# Crystals of four elements, densities of states near the Fermi level

Calculated values of the densities of states near the Fermi level follow for 11 crystals of four elements. The method is LDA, and the program is PySCF. The geometries come from an earlier relaxation with PBEsol. The mean atomic mass is not a calculated result. It follows from the formula.

```
crystal     structure  DOS within 0.2 eV of the Fermi level (states/eV per atom)  mean atomic mass (u)
InBAsP           P3m1                                                      0.080                  57.9
AlBSbAs          P3m1                                                      0.247                  58.6
Nb2Ge2BiSb       P4mm                                                      0.282                 110.3
CaZn2SbN         Pmmm                                                      0.285                  61.3
Al2CuAg2Ir      P-4m2                                                      0.332                  87.6
AlSb4As3P2      I-4m2                                                      0.389                  80.1
TiNbVN3          P3m1                                                      0.554                  39.0
TiCr3Al2C2       P3m1                                                      0.592                  35.2
YbZrWO6          P4mm                                                      0.593                  60.5
YbWSnO6          P4mm                                                      0.661                  63.5
TiAlAgIr        F-43m                                                      0.851                  93.7
```

The density of states near the Fermi level ranges from 0.080 states/eV per atom for InBAsP to 0.851 states/eV per atom for TiAlAgIr. Between the mean atomic mass and the density of states near the Fermi level there is no clear relation in this data. Mean density of states near the Fermi level: 0.666 states/eV per atom for the 3 crystals that contain titanium, 0.359 states/eV per atom for the rest.